# Films that contain oxygen: calculated minimum direct gap and electron affinity

Listed below are the calculated minimum direct gap and electron affinity of 7 films that contain oxygen. All values come from vdW-DF calculations carried out in SIESTA. The geometries used here come from a relaxation carried out beforehand with PBE.

```json
[
  {"crystal": "MgGeO3(001)", "crystal structure": "C2/c", "film": "7.7 Å", "minimum direct gap (eV)": 1.65, "electron affinity (eV)": 4.740},
  {"crystal": "V2Cd2O7(110)", "crystal structure": "C2/m", "film": "16.6 Å", "minimum direct gap (eV)": 2.66, "electron affinity (eV)": 4.605},
  {"crystal": "BiVO4(110)", "crystal structure": "I4_1/amd", "film": "5.2 Å", "minimum direct gap (eV)": 3.16, "electron affinity (eV)": 4.482},
  {"crystal": "LiTaO3(11-20)", "crystal structure": "R3c", "film": "7.8 Å", "minimum direct gap (eV)": 3.02, "electron affinity (eV)": 4.054},
  {"crystal": "PbSbAsO6(11-20)", "crystal structure": "P312", "film": "5.2 Å", "minimum direct gap (eV)": 2.88, "electron affinity (eV)": 3.972},
  {"crystal": "AlGaO3(100)", "crystal structure": "C2/m", "film": "11.8 Å", "minimum direct gap (eV)": 3.07, "electron affinity (eV)": 3.943},
  {"crystal": "Al2O3(0001)", "crystal structure": "R-3c", "film": "8.7 Å", "minimum direct gap (eV)": 4.84, "electron affinity (eV)": 1.992}
]
```

The minimum direct gap broadly runs against the electron affinity: where the electron affinity is larger, the minimum direct gap is mostly smaller. One exception concerns BiVO4(110) and PbSbAsO6(11-20). The electron affinity is larger for BiVO4(110) (4.482 eV) than for PbSbAsO6(11-20) (3.972 eV), while the minimum direct gap of BiVO4(110), at 3.16 eV, is larger than that of PbSbAsO6(11-20), at 2.88 eV. The electron affinity ranges from 1.992 eV for Al2O3(0001) to 4.740 eV for MgGeO3(001).